The table lists the maximum gap near the Fermi level and maximum shift of a host atom of 11 point defects in crystals that contain oxygen, all calculated with r2SCAN+rVV10 in the unnamed plane-wave code.

| crystal | crystal structure | defect | max. gap near the Fermi level (eV) | max. shift of a host atom (Å) |
|---|---|---|---|---|
| MgH2O2 | P-3m1 | O vacancy, cell of 44 atoms | 5.33 | 0.922 |
| Zr2N2O | P2_1/m | O vacancy, cell of 39 atoms | 0.97 | 0.486 |
| SrTiO3 | cubic perovskite | O vacancy, cell of 39 atoms | 2.41 | 0.107 |
| Zn2SiO4 | I-42d | Si vacancy, cell of 27 atoms | 1.65 | 0.354 |
| HgO | Pnma | O vacancy, cell of 31 atoms | 1.71 | 0.405 |
| ScInSiGeO7 | P1 | Ge interstitial, cell of 34 atoms | 2.50 | 1.419 |
| ScInO3 | R32 | Sc vacancy, cell of 39 atoms | 2.82 | 0.274 |
| ScNbPb2O6 | Amm2 | Pb vacancy, cell of 29 atoms | 1.89 | 0.677 |
| CaHf2PbO6 | Imm2 | Ca-on-Pb antisite, cell of 40 atoms | 3.98 | 0.170 |
| ZrO2 | P4_2/nmc | Zr vacancy, cell of 23 atoms | 2.71 | 0.289 |
| ScAl3O6 | R3 | Al vacancy (site 1 of 3), cell of 39 atoms | 4.56 | 0.469 |

The maximum shift of a host atom ranges from 0.107 Å for the O vacancy in SrTiO3 to 1.419 Å for the Ge interstitial in ScInSiGeO7. No clear relation between the maximum gap near the Fermi level and the maximum shift of a host atom appears in this table.